**Films that contain vanadium: computed work function and density of states near the Fermi level**

The table below gives the work function and density of states near the Fermi level of 12 films that contain vanadium, all calculated with PBE in CP2K 2026.2. Structure relaxation was done earlier, with PBEsol.

| crystal | crystal structure | film | work function (eV) | DOS within 0.2 eV of the Fermi level (states/eV per atom) |
|---|---|---|---|---|
| Hf2VRh(110) | P4/mmm | 6.8 Å | 4.4 | 1.55 |
| VSi2(0001) | P6_222 | 6.3 Å | 4.4 | 1.04 |
| V2WC3(10-10) | P-62c | 4.3 Å | 4.2 | 1.00 |
| VW(010) | Cmmm | 8.8 Å | 4.8 | 0.89 |
| TaVH(010) | Cm | 8.1 Å | 3.7 | 0.85 |
| Ti3Ta2VC3(11-20) | – | 9 Å, V at the surface | 3.3 | 0.81 |
| TiVGe2(100) | Imm2 | 9.5 Å | 4.0 | 0.77 |
| ZrVP(100) | Pnma | 9.8 Å | 4.7 | 0.68 |
| VW3Si6Ge2(100) | C2/m | 7.9 Å | 4.5 | 0.63 |
| ScVB2(010) | P2_1/m | 4.6 Å | 3.7 | 0.61 |
| VRuO4(100) | Cmmm | 6.5 Å | 5.3 | 0.47 |
| TiTaVC3(110) | I4mm | 4.3 Å | 3.7 | 0.45 |

Across these crystals, the density of states near the Fermi level says little about the work function. The density of states near the Fermi level ranges from 0.45 states/eV per atom for TiTaVC3(110) to 1.55 states/eV per atom for Hf2VRh(110).